## Crystals of space group Pc compared by density, lattice parameter a, formation energy and minimum direct gap

For 15 crystals of space group Pc, we calculated density, lattice parameter a, formation energy and minimum direct gap with PBEsol, using Quantum ESPRESSO. The results are given in the following table.

```
crystal    density (g/cm³)  a (Å)  formation energy (eV/atom)  minimum direct gap (eV)
Fe2GeSeS2              6.4  5.700                       −0.53                     0.37
CaZrAu2S4              6.2  6.991                       −1.03                     1.28
ZrGeO4                 6.0  4.853                       −2.62                     3.57
BeAg2SiO4              5.9  5.123                       −1.77                     1.15
HfSnS4                 5.9  5.963                       −0.93                     0.41
CaZrHg2S4              5.9  6.748                       −1.05                     1.01
ZrTiO4                 5.2  4.948                       −3.34                     2.96
HgSe2C2                4.9  5.016                        0.60                     2.02
NaAgI2O6               4.8  5.395                       −0.66                     2.15
CaZrCu2S4              4.7  6.265                       −1.20                     1.01
NaLiI2O6               3.7  5.538                       −1.02                     2.26
Na2CaZrS4              3.0  6.949                       −1.58                     1.73
CaLi2ZrS4              3.0  6.687                       −1.65                     1.67
Na2BeSiO4              2.8  4.971                       −2.52                     4.62
Li2BeSiO4              2.7  4.697                       −2.70                     6.26
```

Of all entries, Fe2GeSeS2 shows the smallest minimum direct gap, 0.37 eV, and Li2BeSiO4 the largest, 6.26 eV. The minimum direct gap and the lattice parameter a tend to move in opposite directions: a larger minimum direct gap usually comes with a smaller lattice parameter a.

Not every pair follows the rule. For CaZrAu2S4 the minimum direct gap is 1.28 eV and for Fe2GeSeS2 it is 0.37 eV, yet the lattice parameter a of CaZrAu2S4 (6.991 Å) is larger than that of Fe2GeSeS2 (5.700 Å). Crystals that contain beryllium, of which there are 3, show a mean minimum direct gap of 4.01 eV, while the other crystals average 1.70 eV.